### Overview of crystals of space group C222 with calculated Young's modulus and transverse speed of sound

This table gives calculated values, not measured ones: the Young's modulus and transverse speed of sound of 16 crystals of space group C222, obtained with PET-OMat-S in UPET 0.3.1.

```
crystal       Young's modulus (GPa)  transverse speed of sound (km/s)
ZnCd3PbTe4Se                     21                             1.160
NiAuSn8                          42                             1.396
Si11Sn                           79                             2.857
Al4Cu2AsPSe4                     84                             2.821
HfVMo2O8                         88                             2.318
Hf3WO8                          114                             2.212
V2Zn5Pt                         115                             2.194
Ti2NbVO8                        118                             3.227
ZrHf3O8                         142                             2.659
TaV2Ge6                         220                             3.215
Co2NiCu2Ru3                     231                             2.935
Zr3TaSi8                        233                             4.072
Ti2TaVSi4Ge4                    244                             3.859
TiTaSi3Ge                       263                             3.879
W2MoSi6                         319                             3.861
WMo2Si6                         325                             4.219
```

The table shows a tendency for the Young's modulus to increase along with the transverse speed of sound. Counter to this tendency, the Young's modulus of Si11Sn (79 GPa) is lower than that of V2Zn5Pt (115 GPa), even though the transverse speed of sound of Si11Sn is higher (2.857 km/s vs 2.194 km/s). The highest transverse speed of sound belongs to WMo2Si6 (4.219 km/s), the lowest to ZnCd3PbTe4Se (1.160 km/s).